The table lists formation energy and band gap for 13 crystals of space group Amm2 that contain sulfur. I calculated all values with PBEsol in GPAW 26.7.0.

| crystal | formation energy (eV/atom) | band gap (eV) |
|---|---|---|
| Cu3SbS4 | -0.227 | 0.0 |
| Cu4Hg2GeSnS8 | -0.345 | 0.0 |
| MgHg3Se2S2 | -0.485 | 0.0 |
| MgCd3Se2S2 | -0.774 | 1.1 |
| Pb10Te3Se3S4 | -0.464 | 0.0 |
| Na4Au2CS | -0.105 | 0.0 |
| Zn3CdTe2SeS | -0.509 | 0.7 |
| CuSbS2 | -0.110 | 0.0 |
| MgZn3Se2S2 | -0.869 | 1.7 |
| Ta2SiS | -0.244 | 0.0 |
| Zn3CdTe2S2 | -0.521 | 0.5 |
| ZnHg3S4 | -0.351 | 0.0 |
| ScBi3S2O4 | -1.487 | 1.5 |

Na4Au2CS has the highest formation energy in the table, -0.105 eV/atom. ScBi3S2O4 has the lowest, -1.487 eV/atom. The band gap and the formation energy tend to move in opposite directions here. Compare Zn3CdTe2SeS and Zn3CdTe2S2. The band gap of Zn3CdTe2SeS is larger (0.7 eV against 0.5 eV), but its formation energy, -0.509 eV/atom, is higher than that of Zn3CdTe2S2, -0.521 eV/atom. With PBEsol, calculated band gaps usually come out smaller than measured.